**Crystals of space group I4/mmm that contain lead: density, formation energy, mean nearest-neighbour distance and maximum zone-centre phonon frequency without LO shift**

We calculated the density, formation energy, mean nearest-neighbour distance and maximum zone-centre phonon frequency without LO shift of 19 crystals of space group I4/mmm that contain lead with PET-OMat-S, using UPET 0.3.1. The table shows the results.

```
crystal,density (g/cm³),formation energy (eV/atom),mean nearest-neighbour distance (Å),"max. phonon at Γ, no LO shift (cm⁻¹)"
Pb3TeSe2,7.86,-0.50,3.098,108.1
LaMnPb2,9.10,-0.20,3.108,163.6
CdPb4Se5,7.67,-0.53,2.936,162.3
Zr2Pb3Te7,6.75,-0.34,2.958,223.2
Ti2Pb3S7,5.70,-0.74,2.552,324.0
SnPb4Se5,7.53,-0.54,3.070,138.4
Mg2Sn2PbS5,4.71,-0.78,2.643,323.8
Pb5Te4S,7.74,-0.41,3.149,185.1
Pb3SeS2,7.53,-0.55,2.995,175.4
YScPb,6.85,-0.48,3.145,202.0
Cu2Pb,10.37,0.24,2.673,175.6
HgPb4Se5,8.15,-0.45,3.006,151.2
ZnPb2Te2Se,7.06,-0.32,2.719,210.0
Sn4PbS5,5.50,-0.45,2.888,215.7
GdRu2Pb2,11.05,0.21,2.825,210.7
CdPb2Te2Se,7.36,-0.39,2.889,156.1
ThRu2Pb2,12.12,0.21,2.828,218.4
AlCo3Pb2,10.77,0.32,2.654,265.3
Zr2Pb3Se7,6.48,-0.70,2.753,237.1
```

As a tendency, the formation energy increases with the density, so crystals with a higher density mostly show a higher formation energy. Pb3TeSe2 goes against this tendency: its density is higher than that of Zr2Pb3Te7 (7.86 g/cm³ against 6.75 g/cm³), yet its formation energy is lower (-0.50 eV/atom against -0.34 eV/atom).

Among these crystals, the formation energy is highest for AlCo3Pb2 (0.32 eV/atom) and lowest for Mg2Sn2PbS5 (-0.78 eV/atom). On average, the formation energy is -0.59 eV/atom for the 5 crystals that contain sulfur and -0.25 eV/atom for the rest.